With VASP, the mean nearest-neighbour distance, density and maximum atomic spin moment were computed at the PBEsol level for 12 crystals of space group P-3m1, which are collected in the following table.

```
crystal     mean nearest-neighbour distance (Å)  density (g/cm³)  max. spin moment of an atom (μB)
LiCrS2                                   2.4341              3.4                             2.848
CsVMo2O8                                 1.9035              3.8                             1.530
Li2FeO2                                  1.9380              4.0                             3.532
Na2CuO2                                  2.1943              4.0                             0.510
Mn2CdSiO6                                1.8843              5.3                             3.550
Ti4Fe2CN                                 2.1932              5.9                             0.928
EuMg2Bi2                                 2.9976              6.8                             6.635
Fe2Si                                    2.3596              7.4                             2.519
Ba3Ta2CoO9                               2.1558              8.1                             2.584
VCrBi2                                   2.7883              9.9                             2.981
CrPtTe2                                  2.7598             10.0                             3.009
Co6Ir                                    2.4403             11.6                             1.620
```

At the upper end of the range of maximum atomic spin moment lies EuMg2Bi2 with 6.635 μB. At the lower end lies Na2CuO2 with 0.510 μB. When the crystals are ordered by mean nearest-neighbour distance, the values of the maximum atomic spin moment show no clear trend.